## Data on crystals that contain zinc: band gaps

Calculations with AK13 in VASP gave the band gaps listed here for 12 crystals that contain zinc. Before these calculations, all structures had been relaxed with r2SCAN. No calculation is needed for the mean atomic mass, which follows from the formula.

```
crystal	structure	mean atomic mass (u)	band gap (eV)
Cu2ZnSnSe4	I-42m	78.4	0.3
Zn2Cu4GeSnSe8	Amm2	75.5	0.3
ZnCu2GeSe4	I-42m	72.6	0.4
Zn2GePbP4	I-4	66.8	0.9
ZnGeP2	I-42d	50.0	1.9
ZnAlSbTe	R3m	85.4	2.1
ZnTe	P6_3mc	96.5	2.3
MgZn2O3	P-3m1	33.8	2.9
ZnS	zinc blende	48.7	3.7
ZnS	P6_3mc	48.7	3.7
ZnS	R3m	48.7	3.8
Ca2ZnO3	P-3m1	32.3	4.3
```

- Across the table, the band gap tends to be smaller in crystals whose mean atomic mass is higher.
- Compare ZnTe and ZnCu2GeSe4: the mean atomic mass is 96.5 u for ZnTe and 72.6 u for ZnCu2GeSe4, while the band gap is 2.3 eV and 0.4 eV. So the crystal with the higher mean atomic mass here has the larger band gap.
- The same holds for ZnAlSbTe and Zn2Cu4GeSnSe8: although the mean atomic mass of ZnAlSbTe is higher, at 85.4 u against 75.5 u for Zn2Cu4GeSnSe8, the band gap of ZnAlSbTe is larger, at 2.1 eV against 0.3 eV.
- Of the crystals, 3 contain selenium. Their mean band gap is 0.3 eV, compared with 2.8 eV for the remainder.